# Crystals of two elements: densities of states near the Fermi level

We look at the densities of states near the Fermi level of 9 crystals of two elements. The numbers are calculated, not measured. The method is WC, and the program is GPAW. The crystal structures were relaxed beforehand with PBEsol. The column for mean atomic mass comes from the chemical formula alone.

| crystal | DOS within 0.2 eV of the Fermi level (states/eV per atom) | mean atomic mass (u) |
|---|---|---|
| Ge9C (Cm) | 0.07 | 66.57 |
| Li3In2 (R-3m) | 0.21 | 50.09 |
| SbO2 (I4_1/amd) | 0.23 | 51.25 |
| BaAl4 (I4/mmm) | 0.27 | 49.05 |
| Fe5Co3 (Im-3m) | 0.51 | 57.00 |
| Cr3Ga (Pm-3n) | 0.66 | 56.43 |
| Fe2Si (I4/mmm) | 0.78 | 46.59 |
| CrP (Pnma) | 0.82 | 41.48 |
| Co8Pt (I4/mmm) | 1.08 | 74.06 |

The mean atomic mass does not follow the density of states near the Fermi level in any clear way. Neither rises nor falls with the other. The range of the density of states near the Fermi level runs from 0.07 states/eV per atom for Ge9C to 1.08 states/eV per atom for Co8Pt.